Linear thermal expansion coefficient at 300 K and formation energy across crystals of three elements

Using UPET and PET-OMAD-S, the linear thermal expansion coefficient at 300 K and formation energy were calculated for 18 crystals of three elements, as listed in the table below.

| crystal | linear thermal expansion at 300 K (×10⁻⁶/K) | formation energy (eV/atom) |
|---|---|---|
| LiCdP (half-Heusler) | 19 | −0.472 |
| ScInAu2 (Heusler) | 17 | −0.662 |
| K4H3Cl (Pm-3m) | 14 | −0.634 |
| TiGa3N4 (Pm-3m) | 13 | −0.510 |
| ScAgSn (half-Heusler) | 12 | −0.505 |
| Y4SeS3 (Pm-3m) | 10 | −2.067 |
| MgZn2Te3 (I-4m2) | 9 | −0.533 |
| MoSiGe (I4mm) | 8 | −0.402 |
| HfTaN2 (P-3m1) | 7 | −1.319 |
| Ga3SbAs2 (I-4m2) | 7 | −0.229 |
| Hf3TiH8 (I4/mmm) | 6 | −0.579 |
| HfNbC2 (P4/mmm) | 6 | −0.848 |
| Mg2ZnTe3 (I-4m2) | 6 | −0.673 |
| YGaN2 (P3m1) | 4 | −0.943 |
| MgHgS2 (P3m1) | 4 | −0.800 |
| Al2SbAs (R3m) | 4 | −0.241 |
| GaAlN2 (I-42d) | 4 | −1.043 |
| Cd2HgS3 (P3m1) | 2 | −0.483 |

In this table, the linear thermal expansion coefficient at 300 K and the formation energy show no clear relation. LiCdP has the largest linear thermal expansion coefficient at 300 K in the table, at 19 ×10⁻⁶/K, and Cd2HgS3 the smallest, at 2 ×10⁻⁶/K.